## Table of maximum atomic spin moment and gap between filled and empty levels for point defects in crystals that contain oxygen

Calculations with DD-r2SCANH in the unnamed plane-wave code yield the maximum atomic spin moment and gap between filled and empty levels of 10 point defects in crystals that contain oxygen, which the table collects. The crystal structures had been relaxed beforehand with r2SCAN.

| crystal | crystal structure | defect | max. spin moment of an atom (μB) | gap between filled and empty levels (eV) |
|---|---|---|---|---|
| BaZrO3 | I4/mcm | V-doped, cell of 40 atoms | 0.876 | 3.954 |
| CaTiGeO5 | C2/c | V-doped, cell of 32 atoms | 0.863 | 4.336 |
| AlBiO3 | R3c | Ti-doped, cell of 40 atoms | 0.784 | 3.341 |
| GeO2 | P3_121 | Zn-doped, cell of 27 atoms | 0.760 | 2.842 |
| LaTaO4 | Cmc2_1 | Ba-doped, cell of 24 atoms | 0.672 | 2.170 |
| Ta2O5 | Cmmm | Y-doped, cell of 28 atoms | 0.625 | 0.993 |
| SnO2 | rutile | 3.12% As | 0.496 | 2.194 |
| LiNbO3 | R-3 | P-doped, cell of 40 atoms | 0.464 | 2.971 |
| Ag3SeNO3 | R3c | P-doped, cell of 32 atoms | 0.318 | 0.000 |
| MgO2 | Pa-3 | Lu-doped, cell of 48 atoms | 0.088 | 0.000 |

On the whole, a larger maximum atomic spin moment goes with a larger gap between filled and empty levels. Compare Ba-doped LaTaO4 and P-doped LiNbO3: the first has the larger maximum atomic spin moment, 0.672 μB against 0.464 μB, but its gap between filled and empty levels is smaller, 2.170 eV against 2.971 eV.